The table lists the minimum direct gap and effective hole mass of 10 crystals of three elements, calculated with PBE in GPAW. Before these calculations, the structures had been relaxed with PBEsol. Mean atomic mass: taken from the formula, not from the calculations.

```
crystal   structure  minimum direct gap (eV)  mean atomic mass (u)  hole mass (mₑ)
Li8SnO6      P6_3cm                    2.427                 18.01             2.0
Si2CO6           C2                    6.468                 18.24             2.7
Al2InN3       I-4m2                    1.770                 35.13             0.5
ScGaN2          R3m                    2.410                 35.67             0.8
ZnGeN2       Pna2_1                    1.915                 41.51             0.5
Al2Ga3P5       Imm2                    1.726                 41.80             0.3
GaInN2        P-4m2                    0.423                 53.14             0.1
Al4GaAs5        I-4                    1.655                 55.23             0.2
CaZnSe2        P3m1                    1.472                 65.85             0.7
Zn4Te3S       P-43m                    1.131                 84.55             0.2
```

Effective hole mass: maximum 2.7 mₑ (Si2CO6), minimum 0.1 mₑ (GaInN2). Effective hole mass and minimum direct gap mostly rise together: a larger effective hole mass usually means a larger minimum direct gap.

Counterexample: CaZnSe2 and Al2Ga3P5. Effective hole mass: 0.7 mₑ and 0.3 mₑ. Minimum direct gap: 1.472 eV and 1.726 eV. So CaZnSe2 has the larger effective hole mass and yet the smaller minimum direct gap. Of the crystals, 4 contain gallium. Their mean effective hole mass is 0.4 mₑ, against 1.1 mₑ for the others.